Densities of crystals that contain copper

For 12 crystals that contain copper, the densities were calculated with r2SCAN. The program used was VASP. The table below shows the results. The mean atomic mass follows from the chemical formula alone, so it is not a calculated result.

```
crystal            mean atomic mass (u)  density (g/cm³)
AlCuCl4 (P-42c)                   38.72             2.64
NbCu6Mo (P-6m2)                   71.27             9.12
Cu5AuSn6 (P-3m1)                 102.25             8.78
In4Cu7Au (P-3m1)                  91.76             9.90
CuPt (CsCl type)                 129.31            16.00
CuAgBr2 (P4/mmm)                  82.81             6.27
In5CuSe4S4 (Cmm2)                 77.27             4.83
NbCu (CsCl type)                  78.23             8.65
Cu2HgSnTe4 (C2)                  119.60             6.56
AlCu (C2/m)                       45.26             5.50
TlCuSeS (Pmm2)                    94.74             6.56
RbKInCuCl6 (R-3m)                 51.56             3.36
```

The highest density in the table belongs to CuPt (16.00 g/cm³), and the lowest to AlCuCl4 (2.64 g/cm³). In general, the density is higher where the mean atomic mass is higher, although there are exceptions. The tendency does not hold for Cu2HgSnTe4 and NbCu6Mo. For Cu2HgSnTe4, the mean atomic mass is 119.60 u and the density is 6.56 g/cm³. For NbCu6Mo, they are 71.27 u and 9.12 g/cm³. So Cu2HgSnTe4 has the higher mean atomic mass but the lower density. The volume per atom explains the result. For Cu2HgSnTe4 it is 30.276 Å³, and for NbCu6Mo it is 12.973 Å³. Because density equals mean atomic mass over volume per atom, the larger volume makes Cu2HgSnTe4 the less dense crystal, although its atoms are heavier. Cu5AuSn6 and In4Cu7Au break the tendency too. The mean atomic mass of Cu5AuSn6 is higher, at 102.25 u compared with 91.76 u for In4Cu7Au, but its density is lower, at 8.78 g/cm³ compared with 9.90 g/cm³. Cu5AuSn6 is less dense than In4Cu7Au even though its atoms are heavier. The reason is that its atoms take up more room: the volume per atom is 19.330 Å³ for Cu5AuSn6 and 15.392 Å³ for In4Cu7Au. Density is the mean atomic mass divided by the volume per atom, so the larger volume outweighs the heavier atoms.